The table lists 15 films with (11-20) faces that contain oxygen with their electron affinity and minimum direct gap, calculated with HSE06@PBE in GPAW 26.7.0. The structures used here had first been relaxed with PBE.

```
crystal	crystal structure	film	electron affinity (eV)	minimum direct gap (eV)
RbLaO2(11-20)	R-3m	5.6 Å	1.2	2.7
Y2O3(11-20)	P-3m1	3.7 Å	1.6	4.5
MgBeO2(11-20)	P3m1	7.6 Å	1.7	5.0
Sr2SO(11-20)	R-3m	4.0 Å	1.8	3.3
SrHfCO(11-20)	R3m	6.9 Å	1.8	1.6
YAlO3(11-20)	–	11 Å, O at the surface	2.1	5.7
Al2CO(11-20)	P-6m2	5.2 Å	2.8	3.4
AlAgO2(11-20)	R-3m	5.8 Å	3.7	2.8
MgZn3O4(11-20)	P3m1	8.2 Å	4.0	3.4
Li2IrReO6(11-20)	R-3	5.1 Å	4.2	1.7
SrMoGeO6(11-20)	P312	10.3 Å	4.3	4.1
MgZn2CdO4(11-20)	P3m1	6.7 Å	4.3	2.8
HgAs2O6(11-20)	P-31m	9.9 Å	5.1	3.2
CdMoSnO6(11-20)	P312	8.0 Å	5.1	3.5
Ga2O3(11-20)	R-3	7.6 Å	5.5	3.6
```

In this table, the minimum direct gap and the electron affinity show no clear relation. The electron affinity ranges from 1.2 eV for RbLaO2(11-20) to 5.5 eV for Ga2O3(11-20).